### Films that contain aluminium: calculated electron affinity, ionisation energy and minimum direct gap

The table lists the electron affinity, ionisation energy and minimum direct gap of 12 films that contain aluminium, calculated with PBE+D3 in CP2K. The geometries come from an earlier relaxation with PBEsol.

```
crystal           crystal structure    film  electron affinity (eV)  ionisation energy (eV)  minimum direct gap (eV)
LaAlO3(11-20)                  R-3c   5.4 Å                    2.04                     5.8                      3.9
Al5As2P3(100)                  Imm2   7.9 Å                    4.40                     5.8                      1.4
AlGaBi2(11-20)                 P3m1   4.5 Å                    3.62                     4.8                      1.2
AlInCu2O4(11-20)              P-3m1   4.6 Å                    4.15                     4.4                      0.3
Al2AsP(11-20)                   R3m   3.9 Å                    3.70                     5.8                      2.2
Al2BP3(100)                   I-4m2   7.2 Å                    4.99                     5.3                      1.1
Al5GaN6(10-10)                 P31m   9.4 Å                    3.03                     5.9                      2.8
AlIn2Sb3(100)                 I-4m2   4.5 Å                    3.76                     4.8                      1.1
GaAlSb2(100)                  P-4m2  19.6 Å                    4.03                     4.6                      0.7
AlN(10-10)                 wurtzite   5.4 Å                    3.11                     5.7                      2.7
InAlN2(010)                  Pna2_1  10.0 Å                    4.21                     5.5                      1.3
AlInCdO4(11-20)                 R3m   5.0 Å                    4.67                     5.7                      1.1
```

In terms of minimum direct gap, LaAlO3(11-20) comes top with 3.9 eV and AlInCu2O4(11-20) bottom with 0.3 eV. As a rule, though not always, a larger minimum direct gap comes with a higher ionisation energy. AlGaBi2(11-20) and AlInCdO4(11-20) run against this trend. The minimum direct gap of AlGaBi2(11-20) is larger (1.2 eV versus 1.1 eV), while its ionisation energy is lower (4.8 eV versus 5.7 eV).